The table lists the change in volume per atom, distance to the site's neighbours and substitution energy of 10 arsenic-doped crystals. All values were calculated with PBEsol in GPAW.

```
crystal      crystal structure                                                              defect  change in volume (%)  mean distance to neighbours (Å)  substitution energy (eV)
Ba2ZrHfO6               P4/mmm                                          As-doped, cell of 30 atoms                   4.8                            2.544                      7.63
NiSi2                 fluorite                                          As-doped, cell of 24 atoms                   1.7                            2.405                      0.84
SiGe7                     P3m1                                          As-doped, cell of 32 atoms                   1.2                            2.523                      0.28
SiGe2                     P3m1                                          As-doped, cell of 36 atoms                   1.0                            2.508                      0.54
RuSi                 CsCl type                                          As-doped, cell of 32 atoms                   0.8                            2.554                      1.62
Ge                    P6_3/mmc                                          As-doped, cell of 36 atoms                   0.5                            2.507                      0.45
Si3Ge                    P-6m2                                          As-doped, cell of 32 atoms                   0.3                            2.458                      0.35
Si3Sn                      R3m  As-doped, +3% biaxial strain in the (0001) plane, cell of 28 atoms                  −0.3                            2.618                      0.14
Cd2Hg2Te3Se               P3m1                                          As-doped, cell of 32 atoms                  −0.5                            2.583                      1.10
SiGe5Sn2                  P3m1                                          As-doped, cell of 32 atoms                  −0.9                            2.505                      0.26
```

As-doped Si3Sn has the largest distance to the site's neighbours in the table, at 2.618 Å. As-doped NiSi2 has the smallest, at 2.405 Å. These data show no clear trend of change in volume per atom with distance to the site's neighbours. The energies given are for neutral defects. Atoms are taken from or returned to the pure elements.